This table gives calculated Young's modulus and mean nearest-neighbour distance of 11 crystals that contain oxygen. The calculations were done with PBEsol in Quantum ESPRESSO 7.5.

```
crystal                    Young's modulus (GPa)  mean nearest-neighbour distance (Å)
Y3AlO6 (R3)                                183.4                                 2.03
Li2NbBiO6 (R-3)                            191.9                                 1.97
Sc2CdO4 (spinel)                           151.5                                 2.12
TiSiO4 (F-43m)                              72.2                                 1.65
MgZnCdO3 (Imm2)                             83.2                                 2.01
GaInAg2O4 (P2/m)                           106.0                                 2.04
BaIrO3 (cubic perovskite)                  183.4                                 2.17
YPO4 (I4_1/amd)                            166.0                                 1.67
Ca2ScNbO6 (Pmm2)                           119.6                                 2.00
InCuO2 (R-3m)                              102.4                                 1.91
LiBO2 (I-42d)                              277.4                                 1.60
```

- The table shows no clear relation between mean nearest-neighbour distance and Young's modulus.
- No crystal in the table exceeds the mean nearest-neighbour distance of BaIrO3, 2.17 Å, and none falls below that of LiBO2, 1.60 Å.
- Y3AlO6 and MgZnCdO3 nearly match in mean nearest-neighbour distance (2.03 Å and 2.01 Å), whereas their Young's moduli stand clearly apart at 183.4 GPa and 83.2 GPa.